We look at 6 crystals of three elements. The table gives their effective hole mass, effective electron mass and band gap. The values were calculated in VASP 6.6.1 with SCAN. Structure relaxation was done earlier, with HSE06.

```json
[
  {"crystal": "Nb2MoO8", "structure": "Cmm2", "hole mass (mₑ)": 2.2, "electron mass (mₑ)": 1.482, "band gap (eV)": 1.7},
  {"crystal": "YVO4", "structure": "I4_1/amd", "hole mass (mₑ)": 4.3, "electron mass (mₑ)": 1.150, "band gap (eV)": 3.3},
  {"crystal": "Mg2PN3", "structure": "Cmc2_1", "hole mass (mₑ)": 1.2, "electron mass (mₑ)": 0.399, "band gap (eV)": 4.3},
  {"crystal": "GaCuS2", "structure": "R-3m", "hole mass (mₑ)": 0.6, "electron mass (mₑ)": 0.315, "band gap (eV)": 0.9},
  {"crystal": "CsPbBr3", "structure": "cubic perovskite", "hole mass (mₑ)": 0.2, "electron mass (mₑ)": 0.225, "band gap (eV)": 2.0},
  {"crystal": "RbPbBr3", "structure": "cubic perovskite", "hole mass (mₑ)": 0.2, "electron mass (mₑ)": 0.222, "band gap (eV)": 2.0}
]
```

As a rule, the effective electron mass is larger in the crystals whose effective hole mass is larger. The rule is not strict. YVO4 has a larger effective hole mass than Nb2MoO8 (4.3 mₑ against 2.2 mₑ). Yet its effective electron mass is smaller: 1.150 mₑ against 1.482 mₑ.